# Point defects in crystals that contain nickel: maximum shift of a host atom, defect formation energy and density of states near the Fermi level

Using the unnamed code with PBE, the maximum shift of a host atom, defect formation energy and density of states near the Fermi level were calculated for 14 point defects in crystals that contain nickel, and the results are collected below.

| crystal | crystal structure | defect | max. shift of a host atom (Å) | defect formation energy (eV) | DOS within 0.4 eV of the Fermi level (states/eV per atom) |
|---|---|---|---|---|---|
| NiMoP2 | P6_3/mmc | P-on-Mo antisite, cell of 32 atoms | 0.097 | 3.59 | 0.385 |
| NiS | NiAs type | N interstitial, cell of 37 atoms | 0.738 | 2.35 | 0.750 |
| La2ZnNiSb4 | P-4m2 | Sb-on-Ni antisite, cell of 32 atoms | 0.317 | 2.24 | 0.403 |
| Fe2Ni | I4/mmm | Fe vacancy, cell of 26 atoms | 0.130 | 1.83 | 0.912 |
| NiPtSi2 | Pmn2_1 | Ni vacancy, cell of 31 atoms | 0.131 | 1.78 | 0.306 |
| FeNiB2 | Pmn2_1 | Fe vacancy, cell of 31 atoms | 0.169 | 1.61 | 0.437 |
| Ni5Pt3Si8 | Cm | Ni vacancy (site 4 of 4), cell of 31 atoms | 0.230 | 1.48 | 0.301 |
| MnFeNi | I4mm | Mn vacancy, cell of 53 atoms | 0.169 | 1.41 | 1.131 |
| In2Ni3S2 | R-3m | Ni vacancy, cell of 27 atoms | 0.309 | 0.70 | 0.469 |
| NiPt3 | Cu3Au type | Ni vacancy, cell of 31 atoms | 0.022 | 0.61 | 1.412 |
| Ni2PdPtSi4 | Pm | Ni-on-Pd antisite, cell of 32 atoms | 0.106 | -0.02 | 0.310 |
| LaNiSi | I4_1md | Si-on-Ni antisite, cell of 30 atoms | 0.070 | -0.31 | 0.783 |
| CoNiSi4 | R-3m | Co-on-Ni antisite, cell of 48 atoms | 0.041 | -0.41 | 0.221 |
| Al4NiCu2 | R3m | Ni-on-Al antisite (site 2 of 4), cell of 28 atoms | 0.105 | -0.80 | 0.482 |

The maximum shift of a host atom and the density of states near the Fermi level of these crystals do not appear to be related in any systematic way. Defect energies are stated for neutral defects, with atoms exchanged with the pure elements.